**Computed band gaps for a set of crystals that contain sulfur**

Calculations with HSE06 in Quantum ESPRESSO gave the band gaps of 9 crystals that contain sulfur, which the table reports. The crystal structures were relaxed beforehand with PBE. The mean atomic mass is taken from the formula, not calculated.

```
crystal              band gap (eV)  mean atomic mass (u)
BaS (zinc blende)             3.62                 84.70
Na2S (antifluorite)           3.37                 26.01
BaSr3S4 (Pm-3m)               3.31                 66.05
Ba3SrS4 (Pm-3m)               3.17                 78.48
La3AgSiS7 (P6_3)              2.95                 64.76
Cs2S (antifluorite)           2.76                 99.29
CaZnCdS3 (P3m1)               2.40                 52.34
CdS (wurtzite)                1.94                 72.23
TiSiS4 (P2)                   1.84                 34.03
```

BaS shows the largest band gap in the table, 3.62 eV. The smallest band gap, 1.84 eV, belongs to TiSiS4. No consistent trend connects the band gap with the mean atomic mass here. Averaged over the 3 crystals that contain barium, the band gap is 3.37 eV. For the remaining crystals it is 2.54 eV.